**Calculated gap between filled and empty levels and maximum atomic spin moment for point defects in crystals that contain zirconium**

The table below lists the gap between filled and empty levels and maximum atomic spin moment of 6 point defects in crystals that contain zirconium, all calculated with PW91 in SIESTA 5.4.2. The crystal structures had been relaxed with PBE before these calculations.

| crystal | crystal structure | defect | gap between filled and empty levels (eV) | max. spin moment of an atom (μB) |
|---|---|---|---|---|
| Zr2HfTiSi4O16 | C2 | Si vacancy (site 1 of 3), cell of 23 atoms | 0.58 | 0.675 |
| ZrHfSi2O8 | I-4 | Zr vacancy, cell of 59 atoms | 0.23 | 0.461 |
| ZrHfTi2O8 | I-4m2 | Ti vacancy (site 2 of 2), cell of 35 atoms | 0.22 | 0.761 |
| Zr2HfTiO8 | Pm | Li interstitial, cell of 25 atoms | 0.11 | 0.713 |
| ZrHf3O8 | P-4m2 | V-doped, cell of 24 atoms | 0.07 | 0.998 |
| Zr3HfO8 | P-4m2 | Nb-doped, cell of 48 atoms | 0.00 | 0.743 |

The largest gap between filled and empty levels belongs to the Si vacancy in Zr2HfTiSi4O16 (0.58 eV). The smallest gap between filled and empty levels belongs to Nb-doped Zr3HfO8 (0.00 eV). Crystals with a larger gap between filled and empty levels mostly have a smaller maximum atomic spin moment. The Si vacancy in Zr2HfTiSi4O16 and the Zr vacancy in ZrHfSi2O8 go against this. Although the Si vacancy in Zr2HfTiSi4O16 has the larger gap between filled and empty levels of the two, 0.58 eV against 0.23 eV, its maximum atomic spin moment is larger, 0.675 μB against 0.461 μB. Among the crystals that contain titanium, 3 in all, the mean gap between filled and empty levels is 0.30 eV, while the remaining crystals average 0.10 eV.